## Table of minimum direct gap and ionisation energy for films with (010) faces

The table lists the minimum direct gap and ionisation energy of 6 films with (010) faces. All values were calculated with HSE03 in the unnamed plane-wave code. The geometry of each crystal was relaxed beforehand, using PBEsol.

| crystal | crystal structure | film | minimum direct gap (eV) | ionisation energy (eV) |
|---|---|---|---|---|
| SiGeO4(010) | Cmmm | 9.2 Å | 3.60 | 8.58 |
| Sc2TiSiO7(010) | Cm | 8.7 Å | 5.44 | 7.30 |
| Y2Hf2O7(010) | C2/m | 14.1 Å | 4.90 | 6.50 |
| Ta2O5(010) | Cmmm | 13.0 Å | 3.16 | 6.47 |
| AlInP2(010) | Pmc2_1 | 13.8 Å | 2.32 | 5.72 |
| Y2ScInN4(010) | C2/m | 6.7 Å | 1.60 | 4.04 |

At the top of the range in minimum direct gap stands Sc2TiSiO7(010), with 5.44 eV. At the bottom stands Y2ScInN4(010), with 1.60 eV. Most crystals with a higher ionisation energy also have a larger minimum direct gap. The rule is not strict. SiGeO4(010) and Sc2TiSiO7(010) go against this tendency. The ionisation energy of SiGeO4(010) is higher, 8.58 eV against 7.30 eV. Yet its minimum direct gap is smaller, 3.60 eV against 5.44 eV. For Y2Hf2O7(010) and Ta2O5(010), the ionisation energy is nearly the same, 6.50 eV against 6.47 eV. The minimum direct gap differs clearly, 4.90 eV against 3.16 eV.